Calculated volume per atom, elastic constant C13 and minimum optical phonon frequency for crystals of three elements

SevenNet calculations with SevenNet-0 gave the volume per atom, elastic constant C13 and minimum optical phonon frequency of the 12 crystals of three elements set out in the table. The column of mean atomic mass comes from the chemical formula, not from the calculations.

```json
[
  {"crystal": "MgCuO2", "structure": "P-6m2", "volume per atom (Å³)": 11.285, "C13 (GPa)": 95.74, "min. optical phonon at Γ (cm⁻¹)": 179.79, "mean atomic mass (u)": 29.96},
  {"crystal": "MnAl3Ni4", "structure": "Im-3m", "volume per atom (Å³)": 12.105, "C13 (GPa)": 138.53, "min. optical phonon at Γ (cm⁻¹)": -47.16, "mean atomic mass (u)": 46.33},
  {"crystal": "MgZn5O6", "structure": "R3", "volume per atom (Å³)": 12.381, "C13 (GPa)": 94.84, "min. optical phonon at Γ (cm⁻¹)": 101.46, "mean atomic mass (u)": 37.27},
  {"crystal": "EuNb2O6", "structure": "P4/mmm", "volume per atom (Å³)": 14.254, "C13 (GPa)": 107.98, "min. optical phonon at Γ (cm⁻¹)": -67.61, "mean atomic mass (u)": 48.20},
  {"crystal": "NbVZn6", "structure": "P4/mmm", "volume per atom (Å³)": 14.865, "C13 (GPa)": 98.49, "min. optical phonon at Γ (cm⁻¹)": 93.19, "mean atomic mass (u)": 67.02},
  {"crystal": "Al6CoNi2", "structure": "I4/mmm", "volume per atom (Å³)": 14.916, "C13 (GPa)": 98.61, "min. optical phonon at Γ (cm⁻¹)": 104.06, "mean atomic mass (u)": 37.58},
  {"crystal": "Ti2CuAg", "structure": "P3m1", "volume per atom (Å³)": 16.338, "C13 (GPa)": 103.25, "min. optical phonon at Γ (cm⁻¹)": 66.91, "mean atomic mass (u)": 66.79},
  {"crystal": "Co3Pd4Sn4", "structure": "P3m1", "volume per atom (Å³)": 16.662, "C13 (GPa)": 95.99, "min. optical phonon at Γ (cm⁻¹)": 28.90, "mean atomic mass (u)": 97.94},
  {"crystal": "Zn3BeS4", "structure": "P3m1", "volume per atom (Å³)": 18.861, "C13 (GPa)": 43.95, "min. optical phonon at Γ (cm⁻¹)": 60.21, "mean atomic mass (u)": 41.67},
  {"crystal": "Li6GaIn5", "structure": "P3m1", "volume per atom (Å³)": 19.819, "C13 (GPa)": 25.01, "min. optical phonon at Γ (cm⁻¹)": 19.07, "mean atomic mass (u)": 57.12},
  {"crystal": "BaZrS3", "structure": "P6_3/mmc", "volume per atom (Å³)": 26.015, "C13 (GPa)": 19.03, "min. optical phonon at Γ (cm⁻¹)": -53.62, "mean atomic mass (u)": 64.95},
  {"crystal": "Hg6SeS5", "structure": "P3m1", "volume per atom (Å³)": 27.740, "C13 (GPa)": 34.40, "min. optical phonon at Γ (cm⁻¹)": 14.99, "mean atomic mass (u)": 120.23}
]
```

- Of the crystals listed, MnAl3Ni4 has the highest elastic constant C13, at 138.53 GPa, whilst BaZrS3 has the lowest, at 19.03 GPa.
- Volume per atom and elastic constant C13 broadly run against each other here: a larger volume per atom usually comes with a lower elastic constant C13.
- Compare Ti2CuAg and MgCuO2. Although Ti2CuAg has the larger volume per atom (16.338 Å³, with 11.285 Å³ for MgCuO2), its elastic constant C13 is higher, at 103.25 GPa against 95.74 GPa.
- Likewise for Al6CoNi2 and MgZn5O6, where Al6CoNi2 has the larger volume per atom of the two at 14.916 Å³ (against 12.381 Å³ for MgZn5O6) but an elastic constant C13 of 98.61 GPa, which is higher than the 94.84 GPa found for MgZn5O6.
- Averaged over the 3 crystals that contain sulfur, the elastic constant C13 is 32.46 GPa. For the remainder the average is 95.38 GPa.

Where the table gives a phonon frequency below zero, read it as imaginary: the structure is not stable in this form.